Here are 12 crystals that contain titanium with their mean nearest-neighbour distance and formation energy. None of these numbers were measured. They come from PBEsol calculations run in Quantum ESPRESSO. The mean atomic mass is bookkeeping. It follows from the formula of each crystal.

```
crystal      structure  mean nearest-neighbour distance (Å)  mean atomic mass (u)  formation energy (eV/atom)
TiTaNb2        Heusler                                2.817                103.66                       0.034
TiPd         CsCl type                                2.713                 77.14                      -0.486
TiMoGe            P3m1                                2.600                 72.15                      -0.050
Cs2TiBr2Cl4       Imm2                                2.666                 68.37                      -1.859
Ti3Co3Si2Ge      P-62m                                2.393                 49.91                      -0.771
MgTiPtO4          Imma                                1.990                 47.32                      -2.044
Zr3Ti2NbN6        C2/m                                2.183                 45.53                      -1.788
Ti3Al2Cu          P2/m                                2.714                 43.52                      -0.306
Ti2NbMoN4       P4/mmm                                2.113                 42.58                      -1.356
ZrTiN2            C2/m                                2.146                 41.78                      -1.913
K8TiPbO8            P1                                2.252                 38.66                      -1.725
Ti2VWO8           Pmmm                                1.941                 38.21                      -2.643
```

There is a clear trend. A larger mean nearest-neighbour distance tends to come with a higher formation energy. A few crystals may break it. The tendency does not hold for Cs2TiBr2Cl4 and Ti2NbMoN4. With 2.666 Å against 2.113 Å, Cs2TiBr2Cl4 has the larger mean nearest-neighbour distance, but with -1.859 eV/atom against -1.356 eV/atom, its formation energy is lower. Likewise, compare TiPd with TiMoGe. The mean nearest-neighbour distance is 2.713 Å for TiPd and 2.600 Å for TiMoGe. The formation energy is -0.486 eV/atom for TiPd and -0.050 eV/atom for TiMoGe. Here the crystal with the larger mean nearest-neighbour distance has the formation energy that is lower. TiTaNb2 has the largest mean nearest-neighbour distance in the table, at 2.817 Å. Ti2VWO8 has the smallest, at 1.941 Å.